# Gap between filled and empty levels, change in volume per atom and distance to the site's neighbours of selenium-doped crystals that contain bismuth

For 13 selenium-doped crystals that contain bismuth I calculated the gap between filled and empty levels, change in volume per atom and distance to the site's neighbours with PBEsol, using the unnamed plane-wave code, and collected the results below.

\begin{tabular}{lrrrrr}
\hline
crystal & crystal structure & defect & gap between filled and empty levels (eV) & change in volume (\%) & mean distance to neighbours (Å) \\
\hline
Bi2SiO5 & Cmc2\_1 & Se-doped, cell of 32 atoms & 2.282 & 6.1 & 2.197 \\
Ti4Bi2O11 & C2/m & Se-doped, cell of 34 atoms & 2.001 & 6.3 & 2.463 \\
Al4Bi2O9 & Pbam & Se-doped, cell of 30 atoms & 1.886 & 5.3 & 2.481 \\
TaBiO4 & P-1 & Se-doped, cell of 24 atoms & 1.907 & 5.3 & 2.539 \\
Zn2BiSbO6 & R-3 & Se-doped, cell of 30 atoms & 2.123 & 4.9 & 2.579 \\
AlCdBiTe & R3m & Se-doped, cell of 28 atoms & 0.000 & -1.4 & 2.630 \\
AlIn3BiAs3 & Amm2 & Se-doped, cell of 32 atoms & 0.000 & -1.2 & 2.686 \\
MoBi6O12 & R-3 & Se-doped, cell of 38 atoms & 1.742 & 9.1 & 2.728 \\
Y3BiO3 & C2/m & Se-doped, cell of 28 atoms & 0.194 & 4.2 & 2.731 \\
YScPt2Bi2 & P-4m2 & Se-doped, cell of 24 atoms & 0.000 & -1.1 & 2.755 \\
GaIn3BiAs3 & Amm2 & Se-doped, cell of 32 atoms & 0.000 & 1.2 & 2.756 \\
La3Au3Bi4 & I-43d & Se-doped, cell of 40 atoms & 0.000 & -0.5 & 2.877 \\
YBi2BrO4 & P4/mmm & Se-doped, cell of 32 atoms & 0.000 & -1.3 & 3.599 \\
\hline
\end{tabular}

Crystals with a larger gap between filled and empty levels mostly have a smaller distance to the site's neighbours, though not in every case. Compare Se-doped Y3BiO3 and Se-doped AlCdBiTe: Se-doped Y3BiO3 has a gap between filled and empty levels of 0.194 eV and Se-doped AlCdBiTe one of 0.000 eV, so Se-doped Y3BiO3 has the larger gap between filled and empty levels. Its distance to the site's neighbours is larger, though: 2.731 Å for Se-doped Y3BiO3, 2.630 Å for Se-doped AlCdBiTe. Se-doped Zn2BiSbO6 and Se-doped Al4Bi2O9 are another exception: Se-doped Zn2BiSbO6 has the larger gap between filled and empty levels (2.123 eV against 1.886 eV), yet its distance to the site's neighbours is larger (2.579 Å against 2.481 Å). The 8 crystals that contain oxygen have a mean gap between filled and empty levels of 1.517 eV, the others one of 0.000 eV.